**The maximum gap near the Fermi level and maximum atomic spin moment of point defects in crystals that contain carbon**

We calculated the maximum gap near the Fermi level and maximum atomic spin moment for 7 point defects in crystals that contain carbon with LDA in CP2K, and the results are listed below. A different method, r2SCAN, was used earlier to relax the crystal structures.

```
crystal,crystal structure,defect,max. gap near the Fermi level (eV),max. spin moment of an atom (μB)
K2CO3,C2/c,12.5% B,3.626,0.33
MgCN2,R-3m,"Ge-doped, cell of 64 atoms",2.037,0.58
NiCO3,R-3c,"Zn-doped, cell of 40 atoms",1.277,1.51
SiC,R3m,"V-doped, cell of 70 atoms",1.383,1.02
TiSiC2,R3m,"P-doped, cell of 48 atoms",0.439,0.18
CO2,P4_12_12,25% Sb,2.947,0.40
ZnCO3,R-3c,"C vacancy, cell of 39 atoms",2.206,1.17
```

- Of all the crystals in the table, K2CO3 with 12.5% B has the largest maximum gap near the Fermi level, 3.626 eV, and P-doped TiSiC2 has the smallest, 0.439 eV.
- The maximum gap near the Fermi level does not follow the maximum atomic spin moment in any clear way for these crystals.
- If you take only the 4 crystals that contain oxygen, their maximum gap near the Fermi level averages 2.514 eV, compared with 1.286 eV for the rest.